PBE calculations in VASP gave the density and volume per atom listed here for 13 crystals of space group Immm that contain tellurium. The mean atomic mass needed no calculation beyond the formula.

| crystal | mean atomic mass (u) | density (g/cm³) | volume per atom (Å³) |
|---|---|---|---|
| Si3Sb2Te | 75.90 | 3.4 | 37.31 |
| Be3Te2Se | 60.20 | 3.8 | 26.42 |
| MgB2Te4 | 79.47 | 3.9 | 34.12 |
| MgCd2Te3 | 105.32 | 5.3 | 32.79 |
| ScInTeSe | 91.59 | 5.4 | 28.09 |
| SnTe3 | 125.38 | 5.6 | 36.95 |
| InSbTe3 | 123.88 | 5.9 | 35.09 |
| Sn2TeO3 | 68.84 | 6.1 | 18.79 |
| SnTe | 123.16 | 6.2 | 32.92 |
| Sn2As2Te | 102.97 | 6.5 | 26.23 |
| Ti2SnTe2 | 93.93 | 6.8 | 23.01 |
| WTe | 155.72 | 12.3 | 21.05 |
| OsTe | 158.91 | 12.9 | 20.41 |

At the top of the range in volume per atom stood Si3Sb2Te with 37.31 Å³, and at the bottom Sn2TeO3 with 18.79 Å³. In most pairs of crystals, the one with the higher density had the smaller volume per atom. InSbTe3 and Be3Te2Se did not fit the tendency. InSbTe3 had the higher density, 5.9 g/cm³ against 3.8 g/cm³, and still the larger volume per atom, 35.09 Å³ against 26.42 Å³. The higher density of InSbTe3 compared with Be3Te2Se, despite its larger volume per atom, came from the mean atomic mass: 123.88 u for InSbTe3 against 60.20 u for Be3Te2Se. Density is mean atomic mass over volume per atom, so the heavier atoms outweighed the extra volume. A similar density (6.1 g/cm³ for Sn2TeO3, 6.2 g/cm³ for SnTe) did not mean a similar volume per atom, which came out as 18.79 Å³ and 32.92 Å³.